The table lists the formation energy and Young's modulus of 9 crystals of space group Pmn2_1, calculated with SevenNet-0 in SevenNet 0.13.0. Unlike the other columns, the mean atomic mass follows directly from the formula.

| crystal | formation energy (eV/atom) | mean atomic mass (u) | Young's modulus (GPa) |
|---|---|---|---|
| CoCuSiGe | -0.16 | 56 | 96.4 |
| PtIrGe2 | -0.43 | 133 | 77.4 |
| In2SeS | -0.49 | 85 | 27.7 |
| AlCuSe2 | -0.58 | 62 | 54.7 |
| PdPtSi2 | -0.62 | 89 | 81.4 |
| ScInN2 | -0.82 | 47 | 122.9 |
| CdCu2SiO4 | -1.36 | 41 | 66.0 |
| MgCuO2 | -1.52 | 30 | 63.5 |
| HfNF | -2.50 | 70 | 136.1 |

The Young's modulus peaks at 136.1 GPa for HfNF and bottoms out at 27.7 GPa for In2SeS. The Young's modulus and the formation energy show no clear relation in this table.